Sheets that contain tellurium: calculated density of states near the Fermi level and work function

Calculated with LDA in GPAW, the density of states near the Fermi level and work function of 7 sheets that contain tellurium are collected in the table below. Before these calculations, all structures were relaxed using PBE+D3(BJ).

| crystal | form | DOS within 0.2 eV of the Fermi level (states/eV per atom) | work function (eV) |
|---|---|---|---|
| HfTe2 | 5 layers | 0.299 | 5.02 |
| ZrTe2 | turned 180°, Te over Te | 0.313 | 5.15 |
| WMoTe2S2 | 2 layers | 0.351 | 5.08 |
| SiTe2 | 2 layers | 0.483 | 5.04 |
| PtTe | 3 layers | 0.485 | 4.77 |
| TiTaTe2S2 | 2 layers | 0.590 | 4.92 |
| TaTe2 | 2 layers | 0.627 | 4.70 |

The highest density of states near the Fermi level in the table belongs to TaTe2 (0.627 states/eV per atom), the lowest to HfTe2 (0.299 states/eV per atom). By and large, work function decreases as density of states near the Fermi level increases across these crystals. One exception: WMoTe2S2 has the higher density of states near the Fermi level (0.351 states/eV per atom against 0.299 states/eV per atom for HfTe2), yet its work function (5.08 eV) is larger than that of HfTe2 (5.02 eV).